## Crystals that contain tantalum compared by formation energy and mean nearest-neighbour distance

I ran r2SCAN calculations in GPAW 26.7.0 for 10 crystals that contain tantalum, and the table collects the resulting formation energy and mean nearest-neighbour distance.

| crystal | structure | formation energy (eV/atom) | mean nearest-neighbour distance (Å) |
|---|---|---|---|
| Ta3W | Cmmm | -0.02 | 2.783 |
| Ta3W2C5 | C2/m | -0.36 | 2.162 |
| HfTa2NbMo4 | P4/mmm | -0.11 | 2.798 |
| TaW14Mo | I-42m | 0.08 | 2.594 |
| TaS4 | P4/mcc | -0.66 | 2.268 |
| HfTiTaN3 | P-3m1 | -1.58 | 2.187 |
| Ti3TaSi3Ge | Pm | -0.67 | 2.502 |
| Ta4WN5 | P-6m2 | -1.08 | 2.211 |
| TaNb | R-3m | 0.10 | 2.835 |
| TaVRu2 | P4/mmm | -0.32 | 2.619 |

Of all the crystals in the table, TaNb has the largest mean nearest-neighbour distance, 2.835 Å. The smallest mean nearest-neighbour distance, 2.162 Å, belongs to Ta3W2C5. Crystals with a higher formation energy mostly turn out to have a larger mean nearest-neighbour distance as well. Ta3W2C5 and Ti3TaSi3Ge break the pattern. With -0.36 eV/atom, Ta3W2C5 has the higher formation energy (against -0.67 eV/atom for Ti3TaSi3Ge), while its mean nearest-neighbour distance of 2.162 Å is smaller than the 2.502 Å of Ti3TaSi3Ge.